We calculated the distance to the site's neighbours and change in volume per atom of 20 point defects in crystals that contain sulfur. The method was SevenNet-l3i5+D3(BJ), and the program was SevenNet. The results fill the table below.

| crystal | crystal structure | defect | mean distance to neighbours (Å) | change in volume (%) |
|---|---|---|---|---|
| Sn3Se4S2 | P-3m1 | 12.5% P | 2.585 | -0.959 |
| WS2 | P6_3/mmc | I-doped, cell of 24 atoms | 2.707 | 2.997 |
| SrCa4S5 | R-3m | As-doped, cell of 30 atoms | 2.877 | 1.214 |
| SnS2 | R-3m | Ir-doped, cell of 36 atoms | 2.412 | -2.229 |
| MnCd2S3 | P3m1 | 25% In | 2.582 | 0.679 |
| Sb2Te2S | R3m | Br-doped, cell of 35 atoms | 3.073 | 2.423 |
| MoSeS | Cm | V-doped, cell of 24 atoms | 2.434 | -0.236 |
| Ga3InSe2S2 | P3m1 | Pb-doped, cell of 32 atoms | 2.744 | 2.332 |
| Sb2AsS2 | C2/m | Mn-doped, cell of 30 atoms | 2.517 | -2.151 |
| ZnS | P6_3mc | 4.17% Hg | 2.507 | 1.209 |
| WMo3Se5S3 | P3m1 | 20% As | 2.558 | -0.998 |
| Hf2Se3S | P3m1 | I-doped, cell of 24 atoms | 2.928 | 3.390 |
| HgS | P3_221 | In-doped, cell of 24 atoms | 2.491 | -0.261 |
| MoSnS4 | P-6m2 | 11.1% In | 2.583 | 0.185 |
| WMo3Se4S4 | P3m1 | 25% As | 2.558 | 0.999 |
| Ga2In2Se3S | P3m1 | Cd-doped, cell of 32 atoms | 2.676 | 1.603 |
| WMoTeS3 | P3m1 | As-doped, cell of 24 atoms | 2.565 | -0.807 |
| ZrSnS4 | P-3m1 | As-doped, cell of 36 atoms | 2.695 | 0.226 |
| TiSnSeS3 | P3m1 | V-doped, cell of 24 atoms | 2.409 | -4.073 |
| HfS2 | CdI2 type | 5.56% Ge | 2.804 | -1.126 |

At the top for change in volume per atom stands I-doped Hf2Se3S, with 3.390 %. At the bottom stands V-doped TiSnSeS3, with -4.073 %. The distance to the site's neighbours and the change in volume per atom tend to rise together. Where the distance to the site's neighbours is larger, the change in volume per atom is usually larger too. HfS2 with 5.56% Ge and ZnS with 4.17% Hg go against the trend. The distance to the site's neighbours is 2.804 Å for HfS2 with 5.56% Ge and 2.507 Å for ZnS with 4.17% Hg. But the change in volume per atom is -1.126 % for HfS2 with 5.56% Ge and 1.209 % for ZnS with 4.17% Hg, so it is smaller for HfS2 with 5.56% Ge. Group the crystals by whether they contain tin. The 5 that do have a mean change in volume per atom of -1.370 %. The others have 0.751 %. By distance to the site's neighbours, Mn-doped Sb2AsS2 and ZnS with 4.17% Hg are almost twins, at 2.517 Å and 2.507 Å. By change in volume per atom they are not. It is -2.151 % for Mn-doped Sb2AsS2 and 1.209 % for ZnS with 4.17% Hg.